Listed below are the Young's modulus, mean nearest-neighbour distance and bulk modulus of 10 crystals of space group C2/m that contain nitrogen. All values were calculated with SevenNet-l3i5 in SevenNet.

```
crystal    Young's modulus (GPa)  mean nearest-neighbour distance (Å)  bulk modulus (GPa)
Hf5S2N5                    183.4                                 2.24               156.0
Sc3In2N5                   239.1                                 2.28               181.0
Sc4AlGaN6                  241.2                                 2.18               198.6
Sc5Ga2N7                   284.9                                 2.18               192.2
YSc4AlN6                   295.0                                 2.21               189.9
Zr7NbN8                    301.0                                 2.27               251.1
Zr4HfN5                    314.3                                 2.26               243.7
ZrHfTi2N4                  319.0                                 2.18               249.2
Zr3CN2                     320.2                                 2.31               233.4
HfTi4N5                    352.5                                 2.11               281.7
```

As a tendency, a higher bulk modulus is found together with a higher Young's modulus. Against this tendency, Zr3CN2 has a higher Young's modulus than Zr7NbN8 (320.2 GPa and 301.0 GPa) and still a lower bulk modulus (233.4 GPa and 251.1 GPa). YSc4AlN6 and Sc4AlGaN6 also run counter to the trend, with Young's modulus values of 295.0 GPa and 241.2 GPa but bulk modulus values of 189.9 GPa and 198.6 GPa, respectively, i.e., a higher Young's modulus but a lower bulk modulus for YSc4AlN6. The mean Young's modulus is 313.6 GPa for the 4 crystals that contain zirconium and 266.0 GPa for the others.